### Films that contain nickel: work function and density of states near the Fermi level

Calculations with r2SCAN in VASP supply the work function and density of states near the Fermi level of 16 films that contain nickel, and these values make up the table below. Before these calculations, the structures were relaxed with a different method, PBEsol.

| crystal | crystal structure | film | work function (eV) | DOS within 0.2 eV of the Fermi level (states/eV per atom) |
|---|---|---|---|---|
| FeCoNi(100) | I4mm | 4.9 Å | 4.471 | 0.923 |
| NiSi(001) | – | 8 Å, Ni at the surface | 4.416 | 0.425 |
| CoNiCu(010) | Imm2 | 8.8 Å | 4.586 | 0.795 |
| TlNi2Se2(101) | I4/mmm | 7.3 Å | 4.867 | 0.947 |
| ZrNi(001) | Cmcm | 8.0 Å | 3.931 | 0.821 |
| NiSb(10-10) | NiAs type | 13.6 Å | 4.680 | 0.549 |
| Fe2CoNi(001) | Cmcm | 6.1 Å | 4.845 | 0.540 |
| Sc2Ni2Sn(100) | P4/mbm | 10.5 Å | 3.176 | 0.494 |
| Al2CoNi(001) | P2_1 | 13.7 Å | 4.515 | 0.645 |
| NiRhAs(100) | P4/nmm | 8.9 Å | 4.922 | 0.501 |
| CoNiPt(110) | I4mm | 9.3 Å | 5.032 | 0.924 |
| Be3Ni(100) | I4/mmm | 9.4 Å | 4.688 | 0.268 |
| CaNi2P2(100) | I4/mmm | 3.9 Å | 3.676 | 0.261 |
| Al4Ni3Pt(100) | Cmmm | 14.6 Å | 4.344 | 0.432 |
| NiPt5Si3(010) | Amm2 | 16.9 Å | 5.155 | 0.222 |
| NiPtRu2(010) | Cm | 5.3 Å | 4.788 | 1.461 |

No consistent connection between the work function and the density of states near the Fermi level can be discerned in these data. The work function ranges from 3.176 eV for Sc2Ni2Sn(100) to 5.155 eV for NiPt5Si3(010).